Lattice parameter c, lattice parameter b and mean nearest-neighbour distance, crystals of space group Pbcn

The table lists lattice parameter c, lattice parameter b and mean nearest-neighbour distance for 8 crystals of space group Pbcn, calculated with PBE in GPAW.

| crystal | c (Å) | b (Å) | mean nearest-neighbour distance (Å) |
|---|---|---|---|
| TiO2 | 4.9326 | 5.574 | 1.882 |
| In2O3 | 5.6685 | 5.577 | 2.165 |
| Mo2C | 5.2176 | 6.059 | 2.097 |
| GeO2 | 4.8471 | 5.409 | 1.902 |
| SiO2 | 4.5457 | 5.101 | 1.786 |
| SnO2 | 5.2934 | 5.810 | 2.059 |
| W2C | 5.2245 | 6.100 | 2.111 |
| ZrO2 | 5.2596 | 5.785 | 2.049 |

The largest lattice parameter c belongs to In2O3 (5.6685 Å), the smallest lattice parameter c to SiO2 (4.5457 Å). Lattice parameter c tends to be larger where mean nearest-neighbour distance is larger. Compare Mo2C and ZrO2. Mo2C has a larger mean nearest-neighbour distance (2.097 Å vs 2.049 Å), but its lattice parameter c is smaller: 5.2176 Å vs 5.2596 Å. W2C and SnO2 give another counterexample. The mean nearest-neighbour distance of W2C, 2.111 Å, is larger than the 2.059 Å of SnO2, while the lattice parameter c of W2C, 5.2245 Å, is smaller than the 5.2934 Å of SnO2. Lattice parameter c increases steadily down the group (SiO2 4.5457 Å, GeO2 4.8471 Å, SnO2 5.2934 Å).